### Table of electron affinity, ionisation energy and band gap for films that contain oxygen

For 8 films that contain oxygen, the table gives the electron affinity, ionisation energy and band gap as calculated with PBE+D4 using CP2K. The geometries used here had been relaxed with PBEsol.

| crystal | crystal structure | film | electron affinity (eV) | ionisation energy (eV) | band gap (eV) |
|---|---|---|---|---|---|
| CaSb2O6(11-20) | P-31m | 7.9 Å | 5.49 | 7.1 | 1.587 |
| ZnO(10-10) | wurtzite | 11.2 Å | 4.88 | 5.8 | 0.958 |
| AlBiO3(11-20) | R3c | 10.7 Å | 3.81 | 6.0 | 2.155 |
| SiO2(101) | rutile | 9.0 Å | 3.37 | 7.2 | 3.853 |
| Sr4Sb2O(100) | I4/mmm | 9.9 Å | 2.27 | 2.7 | 0.434 |
| Cs2BrClO6(010) | Cm | 6.4 Å | 2.05 | 6.4 | 4.353 |
| Ca4P2O(100) | I4/mmm | 4.5 Å | 1.80 | 3.0 | 1.221 |
| SrO(001) | rock salt | 7.7 Å | 1.00 | 3.5 | 2.541 |

Of the crystals listed, Cs2BrClO6(010) has the largest band gap, at 4.353 eV, and Sr4Sb2O(100) the smallest, at 0.434 eV. The band gap and the ionisation energy mostly rise together across the table. Compared with CaSb2O6(11-20), SrO(001) has the larger band gap (2.541 eV against 1.587 eV) and still the lower ionisation energy (3.5 eV against 7.1 eV).